Calculations with PBEsol in VASP gave the density of states near the Fermi level, distance to the site's neighbours and change in volume per atom of 8 point defects in crystals that contain cobalt, which are collected in this table.

| crystal | crystal structure | defect | DOS within 0.4 eV of the Fermi level (states/eV per atom) | mean distance to neighbours (Å) | change in volume (%) |
|---|---|---|---|---|---|
| TaCo4W | P-6m2 | 4.17% Fe | 1.43 | 2.323 | 0.1 |
| Co2Ni2WSi7 | R3m | 4.76% Ga | 0.31 | 2.616 | 0.4 |
| Al4CoCu2Ir | P4mm | 12.5% Ge | 0.38 | 2.601 | 1.2 |
| FeCoNiPt | Pmmm | 25% Al | 0.86 | 2.607 | 1.5 |
| CoSi2 | R-3m | Pd-doped, −1% biaxial strain in the (111) plane, cell of 24 atoms | 0.31 | 2.427 | 1.9 |
| MnCoB4 | Pmm2 | Ru-doped, cell of 24 atoms | 0.30 | 2.143 | 2.2 |
| Fe3Co4 | I4mm | 12.5% Pd | 1.00 | 2.518 | 3.5 |
| MnCoTe | half-Heusler | Zn-doped, cell of 24 atoms | 0.39 | 2.654 | 4.0 |

The density of states near the Fermi level ranged from 0.30 states/eV per atom for Ru-doped MnCoB4 to 1.43 states/eV per atom for TaCo4W with 4.17% Fe. The densities of states near the Fermi level did not follow the changes in volume per atom in any clear way.